We look at 17 crystals that contain antimony in this table. The maximum zone-centre phonon frequency without LO shift and formation energy were calculated with PBE, using the unnamed code. No calculation is behind the mean atomic mass. You can read it off the formula.

```
crystal	structure	max. phonon at Γ, no LO shift (cm⁻¹)	formation energy (eV/atom)	mean atomic mass (u)
Ba2LaSbO6	R-3	672	-2.5897	63
Al2GaBiSb4	P-4m2	302	-0.0217	102
Al2GaInSb4	P-4m2	314	-0.1495	91
AlInSbAs	R3m	294	-0.1756	85
La4BiSb	I4mm	124	-0.8276	148
BaSb2O6	P-31m	616	-1.8622	53
AlIn4Sb3N2	R3m	479	0.2658	88
BaCaCd4Sb4	P2/m	146	-0.5055	111
Al2SbAs2P	Cm	406	-0.1748	59
Ga3Sb2P	Imm2	330	-0.2141	81
Ga6BiSb5	P-4m2	213	-0.1307	103
In4SbAsP2	R3m	297	-0.1702	90
RhSb3	Im-3	219	-0.3835	117
K4TaSbO6	P3	770	-1.8516	46
Li2MgSb	P4/mmm	336	-0.4315	40
In6Sb3As2P	P31m	282	-0.1384	103
Ga4Sb3As	Amm2	220	-0.1883	90
```

Compare the maximum zone-centre phonon frequency without LO shift with the mean atomic mass. On the whole, a higher maximum zone-centre phonon frequency without LO shift comes with a lower mean atomic mass. Compare Ba2LaSbO6 with Li2MgSb. The maximum zone-centre phonon frequency without LO shift is 672 cm⁻¹ for Ba2LaSbO6 and 336 cm⁻¹ for Li2MgSb. By the tendency, you would expect the opposite of what we find: the mean atomic mass of Ba2LaSbO6 is higher, 63 u against 40 u. K4TaSbO6 has the highest maximum zone-centre phonon frequency without LO shift in the table, at 770 cm⁻¹. La4BiSb has the lowest maximum zone-centre phonon frequency without LO shift, at 124 cm⁻¹. The 3 crystals that contain oxygen have a mean maximum zone-centre phonon frequency without LO shift of 686 cm⁻¹. For the others the mean is 283 cm⁻¹.